### Crystals that contain nitrogen: density of states near the Fermi level and net spin moment per atom

The table lists the density of states near the Fermi level and net spin moment per atom of 10 crystals that contain nitrogen, all calculated with LDA (VWN) in FLEUR MaX-R8.1. The crystal structures had been relaxed with PBEsol before these calculations.

| crystal | DOS within 0.2 eV of the Fermi level (states/eV per atom) | net moment per atom (μB) |
|---|---|---|
| Er3InN (Pm-3m) | 7.30 | 1.6 |
| SmGd2AlN (P4/mmm) | 2.63 | 4.0 |
| Ni4N (Pm-3m) | 1.58 | 0.2 |
| Fe4N (Pm-3m) | 1.11 | 1.4 |
| Co3InN (Pm-3m) | 0.80 | 0.4 |
| Ti2CrN3 (P-3m1) | 0.52 | 0.3 |
| Hf3VN4 (Pm-3m) | 0.52 | 0.2 |
| ZrTiCr2N4 (P2/m) | 0.31 | 0.5 |
| GdN (rock salt) | 0.06 | 3.5 |
| GdN (NiAs type) | 0.05 | 3.5 |

Knowing the density of states near the Fermi level of a crystal here says little about its net spin moment per atom. Among the 3 crystals that contain gadolinium, the net spin moment per atom averages 3.7 μB. Outside this group the average is 0.7 μB.